We calculate the defect formation energy and maximum shift of a host atom of 15 point defects in crystals that contain selenium with PET-OMat-S+D3(BJ), running UPET 0.3.1, and collect the results in this table.

```
crystal      crystal structure                                                                    defect  defect formation energy (eV)  max. shift of a host atom (Å)
WTeSe                    P-6m2                                       Se-on-Te antisite, cell of 24 atoms                          -0.7                           0.03
Zr2TiSe4S2                P3m1                                Se vacancy (site 4 of 4), cell of 35 atoms                           3.2                           0.04
CrWSe2S2                  P3m1                                 S vacancy (next to 3 W), cell of 23 atoms                           3.7                           0.05
W2Se3S                    P3m1                                Se vacancy (site 3 of 3), cell of 23 atoms                           3.3                           0.07
WMoTe2Se2                 P3m1                                         Li interstitial, cell of 25 atoms                          -0.5                           0.09
Bi5SbTe8Se                  Cm                         Te-on-Bi antisite (site 4 of 5), cell of 30 atoms                           0.8                           0.12
TiSnSeS3                  P3m1                         Ti-on-Sn antisite (next to 6 S), cell of 36 atoms                          -2.1                           0.13
BiSb5Te6Se3                 Cm                         Te-on-Sb antisite (site 2 of 5), cell of 30 atoms                           0.8                           0.13
GaIn3TeSe3                P3m1                                       In-on-Ga antisite, cell of 32 atoms                           0.2                           0.21
Ga3InSe2S2                P3m1                                Se vacancy (site 1 of 2), cell of 31 atoms                           2.8                           0.27
Al2SeS                   P-6m2                                       Al-on-Se antisite, cell of 32 atoms                           3.6                           0.39
Se                      P3_121  H interstitial, +3% biaxial strain in the (0001) plane, cell of 28 atoms                           0.7                           0.51
Mg3Zn3Se5O                  R3                                Se vacancy (site 2 of 3), cell of 23 atoms                           3.3                           0.70
Zn6TeSeS4                 P3m1                                          S interstitial, cell of 37 atoms                           1.4                           0.94
GaInSe2                   P3m1                                Ga vacancy (site 2 of 2), cell of 31 atoms                           1.9                           1.21
```

We see no clear link between the defect formation energy and the maximum shift of a host atom across this table. The defect formation energy ranges from -2.1 eV for the Ti-on-Sn antisite in TiSnSeS3 to 3.7 eV for the S vacancy in CrWSe2S2. All defects are neutral. Their energies assume that atoms are exchanged with the pure elements.